## Computed values of minimum direct gap, electron affinity and ionisation energy for films with (010) faces that contain oxygen

For 7 films with (010) faces that contain oxygen, the table gives the minimum direct gap, electron affinity and ionisation energy as calculated with HSEsol in VASP. Relaxation of the crystal structures had been done with r2SCAN before the present calculations.

| crystal | crystal structure | film | minimum direct gap (eV) | electron affinity (eV) | ionisation energy (eV) |
|---|---|---|---|---|---|
| MgZn2CdO4(010) | Amm2 | 8.0 Å | 0.646 | 4.98 | 5.62 |
| Sc2HfGeO7(010) | Cm | 4.4 Å | 4.976 | 1.92 | 6.87 |
| Li2TiO3(010) | C2/c | 12.8 Å | 3.373 | 4.03 | 7.41 |
| MgV2O6(010) | C2/m | 5.2 Å | 4.118 | 4.73 | 8.85 |
| TiGeO4(010) | Cmmm | 6.5 Å | 3.307 | 5.76 | 9.06 |
| HfSnO4(010) | Pnc2 | 9.8 Å | 3.948 | 4.86 | 8.81 |
| ZrTiO4(010) | P2_1/m | 7.7 Å | 5.373 | 3.13 | 8.50 |

No crystal here exceeds TiGeO4(010) in electron affinity, and none falls below Sc2HfGeO7(010). A larger minimum direct gap is, for the most part, accompanied by a smaller electron affinity. The tendency does not hold for MgV2O6(010) and Li2TiO3(010). Although MgV2O6(010) has a larger minimum direct gap (4.118 eV, compared with 3.373 eV), its electron affinity is larger: 4.73 eV against 4.03 eV. A nearly equal minimum direct gap, 3.373 eV for Li2TiO3(010) and 3.307 eV for TiGeO4(010), does not mean a similar electron affinity. The values are 4.03 eV and 5.76 eV.